Band gaps of crystals that contain nitrogen

We calculated the band gaps of 8 crystals that contain nitrogen at the HSE06 level with the unnamed code. The values are listed in the table below. All calculations used structures that had been relaxed beforehand with PBE. We note that the mean atomic mass follows from the composition and was not computed.

| crystal | band gap (eV) | mean atomic mass (u) |
|---|---|---|
| MgZnSi2P3N (P1) | 2.3 | 32 |
| Al3In2BN6 (P3m1) | 1.1 | 34 |
| YScN2 (C2) | 1.0 | 40 |
| Sc3In2N5 (C2/m) | 2.8 | 43 |
| Sc3In2N5 (I4/mmm) | 1.4 | 43 |
| Nb3Mo2N5 (C2/m) | 0.0 | 54 |
| Ag2HN (R3m) | 0.0 | 58 |
| TaN (rock salt) | 0.0 | 97 |

The 3 crystals that contain indium have a mean band gap of 1.8 eV, compared with 0.7 eV for the remainder. The band gap and the mean atomic mass are inversely correlated in this set: a larger band gap is mostly accompanied by a lower mean atomic mass. The trend does not hold for Sc3In2N5 (C2/m) and Al3In2BN6. The band gap is larger for Sc3In2N5 (C2/m) (2.8 eV) than for Al3In2BN6 (1.1 eV), but the mean atomic mass of Sc3In2N5 (C2/m), 43 u, is higher than the 34 u of Al3In2BN6.